### Calculated change in volume per atom, maximum gap near the Fermi level and distance to the site's neighbours for point defects in crystals that contain oxygen

This page collects calculated values of change in volume per atom, maximum gap near the Fermi level and distance to the site's neighbours for 16 point defects in crystals that contain oxygen. All calculations were carried out in VASP with r2SCAN.

| crystal | crystal structure | defect | change in volume (%) | max. gap near the Fermi level (eV) | mean distance to neighbours (Å) |
|---|---|---|---|---|---|
| ZrHfTi2O8 | Pm | N-doped, cell of 24 atoms | 1.078 | 1.527 | 1.98 |
| Ga2O3 | R-3c | 8.33% As | 11.141 | 0.605 | 2.46 |
| Li2ZrTeO6 | R3 | Zn-doped, cell of 40 atoms | 1.794 | 3.257 | 1.99 |
| W3MoO12 | Pmm2 | V-doped, cell of 32 atoms | -0.665 | 0.726 | 1.82 |
| AlBiO3 | R3c | In-doped, cell of 40 atoms | 4.307 | 3.250 | 2.11 |
| La2O3 | Ia-3 | Lu-doped, cell of 40 atoms | -1.609 | 3.694 | 2.29 |
| MgZn2O3 | Imm2 | 25% Mn | 1.859 | 0.696 | 2.04 |
| MgZnSn4O10 | Amm2 | 10% N | 1.240 | 1.080 | 2.22 |
| Ba2MgB2O6 | R-3m | 25% Si | 2.293 | 1.629 | 1.61 |
| Na2SO4 | Fddd | Pt-doped, cell of 28 atoms | 1.016 | 1.690 | 2.54 |
| MgO | rock salt | Sr-doped, cell of 54 atoms | 3.608 | 5.409 | 2.30 |
| NaCaBO3 | C2/c | 16.7% Cl | 24.604 | 2.512 | 1.96 |
| SrTa2O6 | P4/mmm | Hf-doped, cell of 36 atoms | 1.243 | 2.719 | 2.06 |
| MgZn3O4 | Pm | 25% N | 0.188 | 1.429 | 1.98 |
| NaTlO2 | R-3m | N-doped, cell of 28 atoms | 0.740 | 0.549 | 2.43 |
| KNO3 | R3m | Na-doped, cell of 35 atoms | -3.021 | 3.462 | 2.67 |

In this set of crystals, the distance to the site's neighbours shows no clear dependence on the change in volume per atom. Averaged over the 3 crystals that contain sodium, the change in volume per atom is 8.787 %. The remaining crystals average 1.804 %.